Listed below are 10 crystals of three elements together with their volume per atom and density, as calculated in VASP at the PBEsol level. We include the mean atomic mass for comparison, but it is derived from the formula rather than from the calculations.

```
crystal            volume per atom (Å³)  density (g/cm³)  mean atomic mass (u)
LaRu3Pb2 (P6/mmm)                20.573             11.5                 142.8
Ta6AlPt (Pm-3)                   16.992             16.0                 163.5
OsAsS (P2_1/c)                   16.216             10.1                  99.1
Pd4SiGe (Pmn2_1)                 14.430             10.1                  87.7
GaAsO4 (P3_121)                  13.849              4.2                  34.8
NiRuGe2 (Heusler)                13.237              9.6                  76.3
Zn2Re2O7 (Fd-3m)                 11.550              8.0                  55.9
CoNiP (P-62m)                    10.431              7.9                  49.5
TaW2N3 (Immm)                    10.191             16.0                  98.4
AlB3N4 (Cm)                       7.009              3.4                  14.4
```

As a general trend, a crystal with a higher mean atomic mass tends to have a higher density too. The trend does not hold for LaRu3Pb2 and TaW2N3. Although the mean atomic mass of LaRu3Pb2 is higher (142.8 u against 98.4 u), its density of 11.5 g/cm³ is lower than the 16.0 g/cm³ of TaW2N3. Although the atoms of LaRu3Pb2 are heavier, it is less dense than TaW2N3. The reason is that they take up more room: the volume per atom is 20.573 Å³ for LaRu3Pb2 against 10.191 Å³ for TaW2N3, and density is mean atomic mass divided by volume per atom.